## Distance to the site's neighbours and change in volume per atom for a set of point defects in crystals that contain gallium

The table lists the distance to the site's neighbours and change in volume per atom of 11 point defects in crystals that contain gallium. All values were calculated with PET-OMat-S in UPET.

| crystal | crystal structure | defect | mean distance to neighbours (Å) | change in volume (%) |
|---|---|---|---|---|
| Ga3BAs4 | P-43m | S-doped, cell of 32 atoms | 2.06 | -0.165 |
| ScAlGa2O6 | R3 | Mg-doped, cell of 40 atoms | 2.10 | 0.434 |
| GaCuSe2 | I-42d | Be-doped, cell of 40 atoms | 2.27 | -1.865 |
| GaBAs2 | P-4m2 | 25% Si | 2.41 | -0.424 |
| Al2GaAs2P | Pm | Ge-doped, cell of 24 atoms | 2.44 | 1.615 |
| Ga7Sb6As | R3m | P-doped, cell of 42 atoms | 2.45 | -1.702 |
| YGa5Co | P4/mmm | Fe-doped, cell of 28 atoms | 2.47 | 0.097 |
| Ga2InAs2P | Imm2 | 25% S | 2.57 | 0.627 |
| GaIr | CsCl type | Si-doped, cell of 32 atoms | 2.57 | -0.259 |
| AlGa3As3P | Amm2 | 8.33% Cd | 2.60 | 1.227 |
| Sc4GaPt3 | R-3m | Si-doped, cell of 32 atoms | 3.05 | -0.330 |

The change in volume per atom does not follow the distance to the site's neighbours in any clear way in this table. At the top of the range in distance to the site's neighbours stands Si-doped Sc4GaPt3, with 3.05 Å. At the bottom stands S-doped Ga3BAs4, with 2.06 Å. Si-doped GaIr and AlGa3As3P with 8.33% Cd have nearly the same distance to the site's neighbours, 2.57 Å and 2.60 Å. Their change in volume per atom differs clearly, -0.259 % against 1.227 %.